## A table of crystals that contain silicon with their volume per atom, density, minimum optical phonon frequency and maximum zone-centre phonon frequency without LO shift

The table lists 10 crystals that contain silicon with their volume per atom, density, minimum optical phonon frequency and maximum zone-centre phonon frequency without LO shift. All values were calculated with MACE-MPA-0 in MACE.

```
crystal,volume per atom (Å³),density (g/cm³),min. optical phonon at Γ (cm⁻¹),"max. phonon at Γ, no LO shift (cm⁻¹)"
FeCoRuSi (F-43m),12.17,8.322,210.3,297.19
NbSi (Cmmm),15.81,6.354,-101.5,331.47
CoCuSiGe (Pm),13.26,6.987,102.3,347.61
Ti3Ni3Si2Ge (P-6),13.45,6.153,118.6,379.76
SiGe5 (P-62m),23.00,4.709,77.1,391.64
SiGe (P2_1/m),21.73,3.848,91.8,410.73
W2MoSi6 (C222),13.41,8.697,126.7,430.40
TiMoSiC (P6_3mc),12.77,5.977,78.9,546.23
Ca2SiO4 (I4/mmm),10.92,3.741,181.2,688.40
Si3Ge3N8 (C2),10.72,4.582,173.7,890.02
```

The largest volume per atom belongs to SiGe5, with 23.00 Å³. The smallest volume per atom belongs to Si3Ge3N8, with 10.72 Å³. Compare the volume per atom with the minimum optical phonon frequency. In most cases the crystal whose volume per atom is larger has the lower minimum optical phonon frequency. Compare Ti3Ni3Si2Ge and TiMoSiC. Ti3Ni3Si2Ge has the larger volume per atom, 13.45 Å³ against 12.77 Å³. But its minimum optical phonon frequency, 118.6 cm⁻¹, is higher than the 78.9 cm⁻¹ of TiMoSiC.

Some frequencies in the table are negative. By convention these are imaginary frequencies. Where one appears, the structure is not stable in this form.